## Selenium-doped crystals: change in volume per atom and substitution energy

Listed are 17 selenium-doped crystals together with their change in volume per atom and substitution energy. The values were calculated in VASP with PBEsol.

| crystal | crystal structure | defect | change in volume (%) | substitution energy (eV) |
|---|---|---|---|---|
| InN | rock salt | Se-doped, cell of 32 atoms | 5.72 | 1.43 |
| Al5InSb6 | Pm | Se-doped, cell of 24 atoms | -0.94 | -0.03 |
| Al2Bi2Te3 | R-3m | Se-doped, cell of 28 atoms | -1.08 | -0.55 |
| LaIrP | I4_1md | Se-doped, cell of 30 atoms | 0.81 | 0.20 |
| Sc5AlN6 | P2/m | Se-doped, cell of 24 atoms | 6.05 | 3.38 |
| AlN | wurtzite | Se-doped, +0.75% biaxial strain in the (0001) plane, cell of 36 atoms | 3.07 | 5.75 |
| SnPbPCl | R3m | Se-doped, cell of 28 atoms | 1.36 | -0.48 |
| Cd2Hg4Te3S3 | P3m1 | Se-doped, cell of 36 atoms | 0.73 | -0.04 |
| MgCuAs | P4/nmm | Se-doped, cell of 24 atoms | 1.14 | 0.13 |
| Be5SO4 | R3m | Se-doped, cell of 40 atoms | 1.24 | 1.93 |
| ZrSiS | Cmme | Se-doped, +1.6% biaxial strain in the (110) plane, cell of 24 atoms | 0.44 | 0.51 |
| ZrHfN2 | P4/mmm | Se-doped, cell of 32 atoms | 4.33 | 4.82 |
| NaInS2 | R-3m | Se-doped, cell of 28 atoms | 1.06 | 0.28 |
| Zr3O | R-3c | Se-doped, cell of 32 atoms | 3.56 | 4.76 |
| CsRbCl2 | P4/mmm | Se-doped, cell of 32 atoms | 1.07 | 3.32 |
| Na2Mg2SbAs | Pmma | Se-doped, cell of 24 atoms | -0.95 | -0.50 |
| NiS2 | Pa-3 | Se-doped, cell of 24 atoms | 1.21 | 0.26 |

Among the crystals listed, Se-doped AlN has the highest substitution energy, at 5.75 eV, and Se-doped Al2Bi2Te3 the lowest, at -0.55 eV. The substitution energy and the change in volume per atom tend to increase together: where the substitution energy is higher, the change in volume per atom is mostly larger too. The tendency does not hold for Se-doped ZrSiS and Se-doped SnPbPCl. With a substitution energy of 0.51 eV, Se-doped ZrSiS exceeds Se-doped SnPbPCl (-0.48 eV) in this respect, but its change in volume per atom of 0.44 % is smaller than that of Se-doped SnPbPCl, which is 1.36 %. The substitution energy hardly distinguishes Se-doped Sc5AlN6 (3.38 eV) from Se-doped CsRbCl2 (3.32 eV), whereas the change in volume per atom does, being 6.05 % for the former and 1.07 % for the latter.